# Minimum direct gaps for a set of crystals that contain tellurium

For 6 crystals that contain tellurium, the minimum direct gaps below were calculated with HSE06@PBE in GPAW. Structures: relaxed with PBE before the calculations reported here. The mean atomic mass needs no calculation of the crystal. The formula gives it.

```
crystal           minimum direct gap (eV)  mean atomic mass (u)
Cd2TeSe (R3m)                         0.8                107.85
Na6TeSCl2 (C2)                        2.9                 36.85
Zn3HgTe4 (P3m1)                       1.0                113.39
Zn4CdTe4S (Imm2)                      1.7                 91.64
Zn8Te3Se2S3 (Pm)                      1.7                 72.50
ZnCdTeSe (Pm)                         1.3                 96.09
```

As a tendency, the mean atomic mass is lower where the minimum direct gap is larger. Zn3HgTe4 and Cd2TeSe go against it. Although the minimum direct gap of Zn3HgTe4 (1.0 eV) is larger than that of Cd2TeSe (0.8 eV), its mean atomic mass (113.39 u) is higher than the 107.85 u of Cd2TeSe.

The largest minimum direct gap belongs to Na6TeSCl2, at 2.9 eV, and the smallest minimum direct gap to Cd2TeSe, at 0.8 eV. Those that contain sulfur, 3 in all, average 2.1 eV in minimum direct gap. The remaining crystals average 1.0 eV.